The table below lists the minimum direct gap, static permittivity and effective electron mass of 9 crystals of space group C2/m, all calculated with PBEsol in VASP.

| crystal | minimum direct gap (eV) | static relative permittivity | electron mass (mₑ) |
|---|---|---|---|
| Sr2BiSbO6 | 2.7 | 28.95 | 0.44 |
| HfSi2GeO8 | 3.2 | 17.98 | 0.40 |
| CaMgC2N4 | 4.2 | 8.51 | 0.66 |
| Al3InO6 | 3.3 | 10.55 | 0.34 |
| Mg2ZnC3N6 | 3.1 | 10.92 | 0.96 |
| V2Zn2O7 | 2.1 | 57.32 | 1.35 |
| Sc2AlIn3N6 | 2.1 | 49.48 | 0.22 |
| Li5SbO5 | 3.4 | 11.41 | 0.54 |
| Sc4AlGaN6 | 1.5 | 73.87 | 0.33 |

At one end of the range sits Sc4AlGaN6, whose static permittivity is 73.87, and at the other end sits CaMgC2N4, with 8.51. On the whole, crystals with a larger minimum direct gap tend to have a lower static permittivity, although the trend is not without exceptions.

HfSi2GeO8 and Mg2ZnC3N6 run against this tendency. Although the minimum direct gap of HfSi2GeO8 is larger, 3.2 eV as against 3.1 eV, its static permittivity (17.98) is higher than that of Mg2ZnC3N6 (10.92). For the 3 crystals that contain aluminium, the mean static permittivity comes to 44.63, and for the rest it comes to 22.52.